**Calculated values of distance to the site's neighbours and change in volume per atom, tantalum-doped crystals**

The following 12 tantalum-doped crystals were calculated with r2SCAN in the unnamed code. The table gives their distance to the site's neighbours and change in volume per atom.

| crystal | crystal structure | defect | mean distance to neighbours (Å) | change in volume (%) |
|---|---|---|---|---|
| Nb3Ir | Pm-3n | Ta-doped, cell of 32 atoms | 2.989 | 0.0 |
| Bi | R-3m | Ta-doped, cell of 32 atoms | 2.983 | -3.6 |
| V3Pt | Pm-3n | Ta-doped, cell of 32 atoms | 2.826 | 1.2 |
| ZrWMo2Si4 | Pmm2 | Ta-doped, cell of 32 atoms | 2.604 | 0.0 |
| ZnS | zinc blende | Ta-doped, cell of 54 atoms | 2.413 | 1.0 |
| ThGeO4 | I4_1/amd | Ta-doped, cell of 36 atoms | 2.242 | -3.2 |
| NbGaO4 | P2/c | Ta-doped, cell of 48 atoms | 1.997 | 0.0 |
| Sr2TiO4 | I4/mmm | Ta-doped, cell of 63 atoms | 1.974 | 0.9 |
| ReO3 | ReO3 type | Ta-doped, cell of 32 atoms | 1.936 | 1.4 |
| V2O5 | Pmmn | Ta-doped, cell of 28 atoms | 1.935 | -0.8 |
| CaMoO4 | I4_1/a | Ta-doped, cell of 48 atoms | 1.865 | 0.0 |
| SrMoO4 | I4_1/a | Ta-doped, cell of 24 atoms | 1.861 | 0.2 |

Ta-doped Nb3Ir shows the largest distance to the site's neighbours in the table (2.989 Å). The smallest distance to the site's neighbours belongs to Ta-doped SrMoO4 (1.861 Å). No consistent trend links the change in volume per atom to the distance to the site's neighbours across these crystals. Averaged over the 7 crystals that contain oxygen, the distance to the site's neighbours is 1.973 Å. For the rest of the table the mean is 2.763 Å.